Crystals of space group Pmm2 compared by mean nearest-neighbour distance, maximum zone-centre phonon frequency without LO shift and minimum optical phonon frequency

The table below lists the mean nearest-neighbour distance, maximum zone-centre phonon frequency without LO shift and minimum optical phonon frequency of 10 crystals of space group Pmm2, all calculated with SevenNet-l3i5 in SevenNet 0.13.0.

```
crystal,mean nearest-neighbour distance (Å),"max. phonon at Γ, no LO shift (cm⁻¹)",min. optical phonon at Γ (cm⁻¹)
W3MoO12,1.866,977.01,-60.90
Hf2TiVO8,1.981,719.10,-144.14
HfTiNb2O8,2.006,656.31,-67.25
Zr2HfAlN4,2.170,620.94,-226.61
Na2Mg2SiSe,2.776,388.99,-46.07
Al4NiPt2Ir,2.562,363.20,-25.17
Zr2TeN,2.544,335.19,86.71
MnCoNiPt,2.498,273.11,108.79
YSc3AlInAs6,2.744,249.20,30.93
GaAg6Sb,2.923,134.79,45.86
```

Looking at maximum zone-centre phonon frequency without LO shift alone, W3MoO12 leads with 977.01 cm⁻¹, and GaAg6Sb trails with 134.79 cm⁻¹. Where the mean nearest-neighbour distance is larger, the maximum zone-centre phonon frequency without LO shift is mostly lower. Not every pair fits. With a mean nearest-neighbour distance of 2.776 Å, Na2Mg2SiSe is ahead of MnCoNiPt at 2.498 Å, but its maximum zone-centre phonon frequency without LO shift of 388.99 cm⁻¹ is higher than the 273.11 cm⁻¹ of MnCoNiPt. Among the 3 crystals that contain oxygen, the mean maximum zone-centre phonon frequency without LO shift is 784.14 cm⁻¹. For all the others it is 337.92 cm⁻¹. Any negative entry among these phonon frequencies should be read as an imaginary frequency. Its presence tells us that the crystal, arranged this way, is not stable.